## Density of states near the Fermi level and elastic constant C11 of crystals with the antifluorite structure

The table below gives the density of states near the Fermi level and elastic constant C11 for 11 crystals with the antifluorite structure, all of them calculated with PBEsol in Quantum ESPRESSO.

```
crystal  DOS within 0.2 eV of the Fermi level (states/eV per atom)  C11 (GPa)
Al2Pt                                                        0.390        184
Ti2Ni                                                        1.762        167
Cu2Pt                                                        0.397        138
Fe2Ni                                                        1.102        185
Cd2Pt                                                        0.312        123
Ga2Pt                                                        0.377        152
Ga2Hg                                                        0.352         54
Hg2Sn                                                        0.358         48
Al2Ru                                                        0.418        192
Ti2Pt                                                        1.016        196
In2Pt                                                        0.376        147
```

I find the highest density of states near the Fermi level for Ti2Ni (1.762 states/eV per atom) and the lowest density of states near the Fermi level for Cd2Pt (0.312 states/eV per atom). As a rule, though not without exception, a crystal with a higher elastic constant C11 also has a higher density of states near the Fermi level here.

An exception is Al2Ru: its elastic constant C11 of 192 GPa is higher than that of Ti2Ni (167 GPa), but its density of states near the Fermi level is lower, 0.418 states/eV per atom compared with 1.762 states/eV per atom. In the series Al2Pt 0.390 states/eV per atom, Ga2Pt 0.377 states/eV per atom, In2Pt 0.376 states/eV per atom, where only one element changes down a group, the density of states near the Fermi level falls at every step.